For 14 elemental crystals we have calculated the Fermi velocity and density of states near the Fermi level with LDA (VWN), using FLEUR, and the results are collected in the following table. All crystal structures had first been relaxed with PBE, and the calculations were then carried out on those structures.

| crystal | mean Fermi velocity (×10⁵ m/s) | DOS within 0.2 eV of the Fermi level (states/eV per atom) |
|---|---|---|
| Pd (hcp) | 2.401 | 2.41 |
| Ti (fcc) | 3.393 | 1.76 |
| Tc (bcc) | 5.712 | 1.44 |
| Rh (fcc) | 5.924 | 1.35 |
| W (fcc) | 4.837 | 1.31 |
| Tc (fcc) | 6.724 | 1.13 |
| Ir (fcc) | 7.739 | 0.95 |
| Co (hcp) | 3.348 | 0.91 |
| Hf (P6/mmm) | 3.143 | 0.89 |
| Ru (hcp) | 6.726 | 0.81 |
| Sn (I4_1/amd) | 12.278 | 0.51 |
| In (fcc) | 14.421 | 0.43 |
| Al (fcc) | 15.231 | 0.40 |
| Cu (hcp) | 9.557 | 0.33 |

In most cases, a crystal with a higher density of states near the Fermi level has a lower Fermi velocity, though this should be read as a tendency rather than a strict rule. Rh is one case that doesn't fit. Its density of states near the Fermi level of 1.35 states/eV per atom is higher than the 0.89 states/eV per atom of Hf. Its Fermi velocity of 5.924 ×10⁵ m/s is higher than the 3.143 ×10⁵ m/s of Hf.

We see the same kind of departure in Tc (bcc) and Co. Of the two, Tc (bcc) has the higher density of states near the Fermi level, with 1.44 states/eV per atom against 0.91 states/eV per atom for Co, and yet the Fermi velocity of Tc (bcc), 5.712 ×10⁵ m/s, is higher than that of Co, 3.348 ×10⁵ m/s. The Fermi velocity is highest for Al, where it reaches 15.231 ×10⁵ m/s, and lowest for Pd, where it comes to 2.401 ×10⁵ m/s.